### Crystals of space group Cm and their transverse speed of sound and longitudinal speed of sound

This table presents the transverse speed of sound and longitudinal speed of sound of 8 crystals of space group Cm. The values were computed with PET-MAD-S 1.6 using UPET 0.3.1. Unlike the other columns, the mean atomic mass is determined by the formula alone and was not calculated.

| crystal | mean atomic mass (u) | transverse speed of sound (km/s) | longitudinal speed of sound (km/s) |
|---|---|---|---|
| PtGe4Te3Se2 | 103 | 1.3 | 3.03 |
| Zn6Te5Se | 92 | 2.1 | 3.82 |
| Si2Ge3Sn3 | 79 | 2.4 | 4.36 |
| GeSn2C | 81 | 2.6 | 4.70 |
| TaNb5AsP5 | 73 | 3.6 | 6.28 |
| TaNb3As2N2 | 80 | 3.8 | 6.47 |
| Si9GeC4 | 27 | 5.4 | 8.96 |
| Al2PN | 25 | 5.1 | 9.14 |

The extremes of the transverse speed of sound in this set are Si9GeC4, at 5.4 km/s, and PtGe4Te3Se2, at 1.3 km/s, the former being the highest and the latter the lowest. A higher transverse speed of sound is usually accompanied by a higher longitudinal speed of sound in this table. Not every crystal fits. Si9GeC4 has a higher transverse speed of sound than Al2PN (5.4 km/s against 5.1 km/s), but a lower longitudinal speed of sound (8.96 km/s against 9.14 km/s).